## Table of elastic constant C11 and minimum optical phonon frequency for crystals that contain indium

This table records the elastic constant C11 and minimum optical phonon frequency calculated for 8 crystals that contain indium. SevenNet was used with SevenNet-l3i5+D3(BJ) throughout.

| crystal | structure | C11 (GPa) | min. optical phonon at Γ (cm⁻¹) |
|---|---|---|---|
| Sc4InN5 | I4/mmm | 380.85 | 108.3 |
| Zn2AlIn3O8 | R-3m | 247.22 | 71.4 |
| GaIn4BN6 | P3 | 220.99 | 104.2 |
| AlInCu2O4 | P-3m1 | 195.81 | 51.5 |
| AlGaIn2S6 | R3 | 138.44 | 59.4 |
| GaInS2 | P6_3mc | 79.63 | 17.9 |
| AlInCu2Te4 | I-4 | 70.76 | 50.1 |
| In2SeS | P-6m2 | 68.39 | 19.0 |

- The highest elastic constant C11 in the table, 380.85 GPa, was found for Sc4InN5. The lowest, 68.39 GPa, was found for In2SeS.
- Where the minimum optical phonon frequency was higher, the elastic constant C11 was usually higher too.
- The tendency did not hold for GaIn4BN6 and Zn2AlIn3O8. GaIn4BN6 had a minimum optical phonon frequency of 104.2 cm⁻¹ and an elastic constant C11 of 220.99 GPa, while Zn2AlIn3O8 had 71.4 cm⁻¹ and 247.22 GPa, so the higher minimum optical phonon frequency came with the lower elastic constant C11.